# Results on energy above the bulk, layer spacing and mean nearest-neighbour distance for sheets that contain selenium

Listed below are the energy above the bulk, layer spacing and mean nearest-neighbour distance of 15 sheets that contain selenium. All values are calculated, with SevenNet-0+D3(BJ) as the method and SevenNet as the program.

```
crystal        form  energy above the bulk (J/m²)  layer spacing (Å)  mean nearest-neighbour distance (Å)
BiSbSe3    2 layers                         0.409               9.44                                 2.86
SnSe2      2 layers                         0.336               5.85                                 2.73
SnSeS      2 layers                         0.331               5.68                                 2.64
GaInTeSe   3 layers                         0.461               8.39                                 2.63
BiSe2      2 layers                         0.668               4.83                                 2.63
MoTeSe     2 layers                         0.577               6.75                                 2.60
In2SeS     4 layers                         0.290               8.35                                 2.60
HfSnSe2S2  3 layers                         0.357               5.83                                 2.59
HfSeS      4 layers                         0.445               5.92                                 2.58
ZnSnSe2    2 layers                         0.349               7.63                                 2.56
WSe2       4 layers                         0.577               6.44                                 2.54
WMoSe4     2 layers                         0.562               6.39                                 2.53
GaTlSeS    3 layers                         0.432               7.83                                 2.53
GaSe       4 layers                         0.316               8.05                                 2.46
CdPSe3     2 layers                         0.326               6.41                                 2.33
```

The values of energy above the bulk and layer spacing do not appear to be related in any systematic way here. At the upper end of the range, BiSbSe3 reaches a layer spacing of 9.44 Å. At the lower end stands BiSe2, with 4.83 Å.